Calculated values: density of states near the Fermi level and Fermi velocity of crystals that contain scandium

Below are 11 crystals that contain scandium with their density of states near the Fermi level and Fermi velocity. The values come from calculations with r2SCAN, run in VASP. All calculations start from structures relaxed with PBEsol. The mean atomic mass is fixed by the formula. It is not an output of the calculations.

```
crystal             DOS within 0.2 eV of the Fermi level (states/eV per atom)  mean atomic mass (u)  mean Fermi velocity (×10⁵ m/s)
MgScGe2 (Amm2)                                                           0.43                 53.63                            4.59
ScS (rock salt)                                                          0.49                 38.51                            7.79
ScGa2Mo (Pmm2)                                                           0.59                 70.09                            3.40
Sc2ZnSi (P4/mmm)                                                         0.61                 45.84                            3.21
ScPd3 (Cu3Au type)                                                       0.64                 91.05                            3.88
ScZrGa2 (Pmmm)                                                           0.74                 68.91                            3.73
ScRu (CsCl type)                                                         0.78                 73.01                            5.97
ScTiCu2 (P4/mmm)                                                         0.85                 54.98                            2.98
ScZrCu2 (P4/mmm)                                                         0.99                 65.82                            2.98
ScTiGa2 (Pmm2)                                                           1.00                 58.07                            2.46
ScZrGaAu (F-43m)                                                         1.29                100.72                            2.08
```

A higher density of states near the Fermi level goes with a lower Fermi velocity in most cases here. An exception is ScRu. It has a higher density of states near the Fermi level than ScGa2Mo (0.78 states/eV per atom and 0.59 states/eV per atom), yet a higher Fermi velocity (5.97 ×10⁵ m/s and 3.40 ×10⁵ m/s).